This table collects calculated elastic constant C44, longitudinal speed of sound and volume per atom for 12 crystals that contain magnesium, obtained with PBEsol in VASP.

\begin{tabular}{lrrrr}
\hline
crystal & structure & C44 (GPa) & longitudinal speed of sound (km/s) & volume per atom (Å³) \\
\hline
MgTi3B8 & P6/mmm & 219.15 & 11.556 & 8.59 \\
Mg3NiO4 & Pm-3m & 121.38 & 8.628 & 9.07 \\
Mg4SiSnO8 & F-43m & 95.94 & 7.964 & 10.42 \\
MgTiZnSnO6 & R3 & 45.51 & 6.657 & 10.86 \\
Mg4TiSiO8 & P3m1 & 55.80 & 7.640 & 10.88 \\
Mg2Ni3N & R-3m & 38.29 & 6.133 & 11.40 \\
MgCdO2 & R3m & 22.83 & 5.404 & 13.98 \\
BaMg2Si2 & I4/mmm & 51.84 & 5.584 & 23.22 \\
MgHgS2 & P3m1 & 13.70 & 4.003 & 24.00 \\
MgScS2I & I-4m2 & 14.30 & 4.662 & 26.24 \\
Mg2AlCuTe4 & I-42m & 19.91 & 3.856 & 30.01 \\
CsKMgTe2 & P-4m2 & 5.15 & 2.827 & 40.77 \\
\hline
\end{tabular}

Among these crystals, the volume per atom is largest for CsKMgTe2 (40.77 Å³) and smallest for MgTi3B8 (8.59 Å³). As a tendency, the volume per atom decreases as the longitudinal speed of sound increases, so crystals with a higher longitudinal speed of sound mostly show a smaller volume per atom. Mg4TiSiO8 goes against this tendency: its longitudinal speed of sound is higher than that of MgTiZnSnO6 (7.640 km/s against 6.657 km/s), yet its volume per atom is larger (10.88 Å³ against 10.86 Å³). Taking the 5 crystals that contain oxygen separately, their mean volume per atom is 11.04 Å³, compared with 23.46 Å³ for the remaining crystals.